## Crystals of space group Pmmm that contain germanium: band gaps

The following 9 crystals of space group Pmmm that contain germanium were calculated with LDA in GPAW, and the table reports their band gaps. All calculations start from structures relaxed with PBEsol. The mean atomic mass requires no calculation beyond the chemical formula of each crystal.

```
crystal    band gap (eV)  mean atomic mass (u)
GeSnO4              0.64                  42.6
SiGeSn2O8           1.00                  38.8
Ta4Si3Ge            0.00                 110.1
SiGe2SnO8           1.50                  35.0
Ge4TeSe2S           0.00                  76.0
HfGeSn2O8           1.16                  51.4
SiGeO4              2.89                  27.5
TiNbSiGe            0.00                  60.4
Ti2SiGe             0.00                  49.1
```

- The 5 crystals that contain oxygen have a mean band gap of 1.44 eV, compared with 0.00 eV for the others.
- Crystals with a larger band gap tend to have a lower mean atomic mass, although the trend is not without exceptions.
- The trend does not hold for HfGeSn2O8 and GeSnO4. Although the band gap of HfGeSn2O8 is larger (1.16 eV compared with 0.64 eV), its mean atomic mass of 51.4 u is higher than the 42.6 u of GeSnO4.